Table of electron affinity, minimum direct gap and mean nearest-neighbour distance for films that contain tellurium

Listed below are 10 films that contain tellurium with their electron affinity, minimum direct gap and mean nearest-neighbour distance. The values were calculated in VASP at the r2SCAN level.

| crystal | crystal structure | film | electron affinity (eV) | minimum direct gap (eV) | mean nearest-neighbour distance (Å) |
|---|---|---|---|---|---|
| LaAsTe(010) | Pnma | 4.1 Å | 4.649 | 0.650 | 2.78 |
| Cd3Te2Se(010) | Imm2 | 20.2 Å | 4.283 | 1.322 | 2.71 |
| Ga2Te5(100) | I4/m | 7.9 Å | 4.082 | 1.529 | 2.65 |
| Pb3TeSe2(001) | Immm | 19.8 Å | 4.007 | 0.562 | 3.01 |
| CdTe(10-10) | wurtzite | 15.9 Å | 3.985 | 1.553 | 2.80 |
| PbTe(001) | rock salt | 16.1 Å | 3.585 | 1.172 | 3.14 |
| NaLaTe2(10-10) | R-3m | 7.9 Å | 3.578 | 1.969 | 3.09 |
| Zn2TeSe(11-20) | R3m | 4.1 Å | 2.947 | 2.894 | 2.43 |
| YbTe(001) | rock salt | 9.3 Å | 2.783 | 2.059 | 3.10 |
| RbInTe2(101) | I4/mcm | 5.6 Å | 2.448 | 2.382 | 3.05 |

No crystal in the table had a minimum direct gap above that of Zn2TeSe(11-20), which was 2.894 eV, or below that of Pb3TeSe2(001), which was 0.562 eV. In most cases, a larger electron affinity went with a smaller minimum direct gap.

Cd3Te2Se(010) and Pb3TeSe2(001) went against this. With an electron affinity of 4.283 eV, Cd3Te2Se(010) exceeded Pb3TeSe2(001), at 4.007 eV, yet the minimum direct gap of Cd3Te2Se(010) was 1.322 eV and thus larger than the 0.562 eV of Pb3TeSe2(001). A further exception was found for Ga2Te5(100) and PbTe(001): Ga2Te5(100) had the larger electron affinity (4.082 eV against 3.585 eV), yet its minimum direct gap was larger than that of PbTe(001) (1.529 eV against 1.172 eV). For Ga2Te5(100) the electron affinity was 4.082 eV and the minimum direct gap 1.529 eV. For Pb3TeSe2(001) the electron affinity was almost the same, 4.007 eV, while the minimum direct gap was clearly different, 0.562 eV.